So what's in the table: 10 point defects in crystals that contain selenium, with outward shift of the neighbours, maximum shift of a host atom and defect formation energy for each, worked out using PBE+D3(BJ) in the unnamed plane-wave code.

\begin{tabular}{lrrrrr}
\hline
crystal & crystal structure & defect & mean outward shift of neighbours (Å) & max. shift of a host atom (Å) & defect formation energy (eV) \\
\hline
WMoSe2S2 & P-6m2 & S-on-Mo antisite, cell of 24 atoms & 0.036 & 0.057 & 5.47 \\
GeSeS & P-3m1 & S-on-Ge antisite (next to 6 Se), cell of 54 atoms & -0.015 & 0.059 & 1.06 \\
ZrHf3Se3S5 & Cm & Se vacancy (site 2 of 3), cell of 23 atoms & 0.032 & 0.071 & 3.67 \\
W2SeS3 & Pmm2 & W vacancy (site 4 of 4), cell of 23 atoms & -0.010 & 0.102 & 5.76 \\
ZrSnSe4 & C2/m & Sn-on-Zr antisite, cell of 36 atoms & 0.028 & 0.114 & 2.84 \\
Ti2SeS3 & P3m1 & S vacancy (site 3 of 3), cell of 23 atoms & 0.155 & 0.160 & 3.07 \\
Hf3Se5S & Cm & Se vacancy (site 2 of 5), cell of 26 atoms & 0.289 & 0.293 & 3.51 \\
NbSeS & P3m1 & S vacancy (site 2 of 4), cell of 35 atoms & 0.221 & 0.449 & 3.06 \\
TaSe2 & P6\_3/mmc & Se vacancy, cell of 23 atoms & 0.218 & 0.452 & 1.46 \\
GaSe & R3m & Ga vacancy (site 1 of 2), +2\% biaxial strain in the (0001) plane, cell of 27 atoms & 0.291 & 1.492 & 1.55 \\
\hline
\end{tabular}

The Ga vacancy in GaSe has the largest outward shift of the neighbours here, 0.291 Å. At the other end is the S-on-Ge antisite in GeSeS, with −0.015 Å. There's a general trend here: the larger the outward shift of the neighbours, the larger the maximum shift of a host atom, more or less.

One exception is the S-on-Mo antisite in WMoSe2S2 against the W vacancy in W2SeS3: the S-on-Mo antisite in WMoSe2S2 has the larger outward shift of the neighbours (0.036 Å versus −0.010 Å), but its maximum shift of a host atom is smaller, 0.057 Å versus 0.102 Å. The Se vacancy in Hf3Se5S and the Se vacancy in TaSe2 don't follow it either: the Se vacancy in Hf3Se5S has the larger outward shift of the neighbours, 0.289 Å to 0.218 Å for the Se vacancy in TaSe2, but a maximum shift of a host atom of 0.293 Å, which is smaller than the 0.452 Å of the Se vacancy in TaSe2. The outward shift of the neighbours of the Se vacancy in Hf3Se5S is 0.289 Å, that of the Ga vacancy in GaSe is 0.291 Å, so hardly any difference. Their maximum shift of a host atom, though, is 0.293 Å versus 1.492 Å.

All defects are taken as neutral. Their energies refer to exchanging atoms with the pure elements.